Formation energy, minimum optical phonon frequency and maximum zone-centre phonon frequency without LO shift: values for crystals that contain caesium

The following entries cover 14 crystals that contain caesium. Their formation energy, minimum optical phonon frequency and maximum zone-centre phonon frequency without LO shift are calculated values, obtained with PET-OMAD-S in UPET 0.3.1.

\begin{tabular}{lrrrr}
\hline
crystal & structure & formation energy (eV/atom) & min. optical phonon at Γ (cm⁻¹) & max. phonon at Γ, no LO shift (cm⁻¹) \\
\hline
CsCaIBr2 & P4/mmm & -1.98 & -26 & 202 \\
Cs2ScCuCl6 & P-3m1 & -1.84 & -33 & 301 \\
Cs3LaBr6 & Fm-3m & -1.80 & -38 & 160 \\
Cs3I2Br & C2/m & -1.73 & 34 & 75 \\
CsKLaAgCl6 & F-43m & -1.69 & -182 & 293 \\
CsSr2AsI2 & P-6m2 & -1.45 & 42 & 176 \\
Cs2InTlCl6 & P4/mmm & -1.42 & 23 & 254 \\
CsRbPb2I6 & P4/mmm & -1.09 & -31 & 118 \\
CsNaPb2I6 & P4/mmm & -0.97 & -73 & 121 \\
Cs2TaBiS6 & Fm-3m & -0.67 & -75 & 409 \\
CsSn2PCl6 & P4/mmm & -0.62 & -41 & 192 \\
CsTi2PC & P4mm & -0.43 & 58 & 563 \\
CsSb2 & cubic Laves & -0.33 & 25 & 96 \\
CsAg4Se3 & P4/mmm & -0.30 & 34 & 155 \\
\hline
\end{tabular}

Across the table, the minimum optical phonon frequency does not follow the formation energy in any evident way. In this table the highest formation energy belongs to CsAg4Se3 (-0.30 eV/atom) and the lowest to CsCaIBr2 (-1.98 eV/atom). Where the table gives a phonon frequency with a minus sign, the frequency is imaginary, and the structure cannot be regarded as stable in this form.